# Mean nearest-neighbour distance, maximum atomic spin moment and density of crystals that contain oxygen

We ran HSEsol calculations in the unnamed code for 6 crystals that contain oxygen. The table shows the resulting mean nearest-neighbour distance, maximum atomic spin moment and density. The column for mean atomic mass comes from the formula alone.

| crystal | structure | mean atomic mass (u) | mean nearest-neighbour distance (Å) | max. spin moment of an atom (μB) | density (g/cm³) |
|---|---|---|---|---|---|
| Sr2TiRuO6 | Fm-3m | 42 | 2.0890 | 1.280 | 6.026 |
| TiVO4 | P2_12_12_1 | 27 | 1.8104 | 0.811 | 4.437 |
| Sr2ScRuO6 | Fm-3m | 42 | 2.0996 | 1.795 | 5.624 |
| Ba2ScRuO6 | Fm-3m | 52 | 2.1319 | 1.780 | 6.600 |
| Ca2ScRuO6 | Fm-3m | 32 | 2.0791 | 1.794 | 4.489 |
| VO2 | rutile | 28 | 1.8925 | 0.884 | 4.829 |

In this table, mean nearest-neighbour distance and maximum atomic spin moment tend to rise together. The tendency does not hold for Sr2TiRuO6 compared with Ca2ScRuO6. Sr2TiRuO6 has the larger mean nearest-neighbour distance, 2.0890 Å against 2.0791 Å. Its maximum atomic spin moment of 1.280 μB is still smaller than the 1.794 μB of Ca2ScRuO6. Of all entries, Sr2ScRuO6 has the largest maximum atomic spin moment, 1.795 μB. TiVO4 has the smallest one, 0.811 μB.